## Crystals of four elements: calculated effective hole mass, band gap and effective electron mass

For 8 crystals of four elements I computed effective hole mass, band gap and effective electron mass at the r2SCAN+rVV10 level in the unnamed plane-wave code. The table gives the values. For the structures, I used those obtained earlier by relaxation with r2SCAN.

| crystal | hole mass (mₑ) | band gap (eV) | electron mass (mₑ) |
|---|---|---|---|
| Al2GaIn2As5 (R3m) | 0.164 | 0.6 | 0.06 |
| Al5As2P2N (R3m) | 0.330 | 0.4 | 0.19 |
| BeAg2SnSe4 (I-4) | 0.337 | 0.8 | 0.12 |
| LaMnBiO (P4/nmm) | 0.344 | 0.6 | 2.20 |
| Zn2Cd2HgS5 (R3m) | 0.394 | 1.0 | 0.14 |
| LaMnAsO (P4/nmm) | 0.473 | 1.0 | 8.41 |
| LaMnPO (P4/nmm) | 0.654 | 1.0 | 3.35 |
| Al2GeO4F2 (Pnma) | 2.107 | 5.2 | 0.45 |

Of all the crystals, Al2GeO4F2 has the largest band gap, at 5.2 eV, and Al5As2P2N has the smallest, at 0.4 eV. As a rule, the effective hole mass is larger where the band gap is larger, though not in every case. An exception is Al2GaIn2As5: its band gap (0.6 eV) is larger than that of Al5As2P2N (0.4 eV), yet its effective hole mass (0.164 mₑ) is smaller than that of Al5As2P2N (0.330 mₑ).